Calculated with PBE0 in VASP 6.6.1, the maximum atomic spin moment and gap between filled and empty levels of 10 point defects in crystals that contain gallium are set out below. All crystal structures were relaxed beforehand with PBEsol.

```
crystal      crystal structure                                                                                defect  max. spin moment of an atom (μB)  gap between filled and empty levels (eV)
GaInN2                    P3m1  In vacancy (site 1 of 2), +2.4% biaxial strain in the (0001) plane, cell of 31 atoms                             0.578                                      1.83
InGaZnO4                   R3m                                                            Hg-doped, cell of 28 atoms                             0.284                                      1.72
AlGa2As3                  P3m1                                                     As interstitial, cell of 25 atoms                             0.319                                      1.28
GaCuO2                P6_3/mmc                                                   Cu-on-Ga antisite, cell of 32 atoms                             0.939                                      1.25
Al4GaP5                     Cm                                             P vacancy (site 2 of 5), cell of 29 atoms                             0.172                                      1.15
GaP                   wurtzite                                                            Hg-doped, cell of 36 atoms                             0.067                                      0.64
Al2GaIn3P6                P3m1                                            In vacancy (site 1 of 3), cell of 35 atoms                             0.101                                      0.00
GaInO3                      R3                                                                                25% Zn                             0.164                                      0.00
Al3GaSbAs2P                 Pm                                  Al vacancy (next to 3 As and 1 Sb), cell of 31 atoms                             0.111                                      0.00
ScGaCu2O4                P-3m1                                                          Ga vacancy, cell of 31 atoms                             0.268                                      0.00
```

Crystals with a larger maximum atomic spin moment tend to have a larger gap between filled and empty levels as well. GaInO3 with 25% Zn is an exception: its maximum atomic spin moment is larger than that of Hg-doped GaP (0.164 μB against 0.067 μB), yet its gap between filled and empty levels is smaller (0.00 eV against 0.64 eV).